**Computed mean nearest-neighbour distance, formation energy, band gap and effective electron mass of crystals of space group Imm2**

The table below lists the mean nearest-neighbour distance, formation energy, band gap and effective electron mass of 16 crystals of space group Imm2, all calculated with r2SCAN+rVV10 in the unnamed code.

| crystal | mean nearest-neighbour distance (Å) | formation energy (eV/atom) | band gap (eV) | electron mass (mₑ) |
|---|---|---|---|---|
| BaHf2PbO6 | 2.163 | -3.27 | 4.103 | 0.415 |
| SrHf2PbO6 | 2.167 | -3.26 | 3.924 | 0.485 |
| MgZnAl2Ga2O8 | 1.929 | -2.68 | 4.310 | 0.325 |
| Si3GeSn4O16 | 1.848 | -2.21 | 2.706 | 0.290 |
| SiGe3Sn4O16 | 1.896 | -1.98 | 2.169 | 0.250 |
| Mg5TeSe3S | 2.562 | -1.40 | 2.375 | 0.251 |
| Ge3Sn5O8 | 2.106 | -1.31 | 0.374 | 0.252 |
| MgCd2Pb3O6 | 2.180 | -1.31 | 0.645 | 0.388 |
| ZnCd2S3 | 2.396 | -0.89 | 1.749 | 0.164 |
| Zn5TeSe3S | 2.438 | -0.78 | 1.603 | 0.137 |
| Cd4HgS5 | 2.534 | -0.72 | 1.085 | 0.123 |
| Cd5TeSe3S | 2.635 | -0.69 | 0.901 | 0.097 |
| In3As2P | 2.579 | -0.36 | 0.413 | 0.030 |
| Cu2GeTeS2 | 2.314 | -0.34 | 0.328 | 0.253 |
| Ga3SbAsP | 2.453 | -0.33 | 0.710 | 0.073 |
| InB3N4 | 1.521 | -0.19 | 0.435 | 1.018 |

Looking at the formation energy, the values span from -3.27 eV/atom for BaHf2PbO6 to -0.19 eV/atom for InB3N4. On the whole, the band gap runs against the formation energy: where the formation energy is higher, the band gap tends to be smaller. The tendency does not hold for Cd5TeSe3S and Ge3Sn5O8. Although the formation energy of Cd5TeSe3S is higher (-0.69 eV/atom against -1.31 eV/atom), its band gap is larger than that of Ge3Sn5O8 (0.901 eV against 0.374 eV). The same happens with Cd4HgS5 and MgCd2Pb3O6: although the formation energy of Cd4HgS5 is higher (-0.72 eV/atom compared with -1.31 eV/atom), the band gap of Cd4HgS5 is larger, at 1.085 eV against 0.645 eV for MgCd2Pb3O6. If we separate out the 7 crystals that contain oxygen, their mean formation energy is -2.29 eV/atom, against -0.63 eV/atom for the remainder of the table.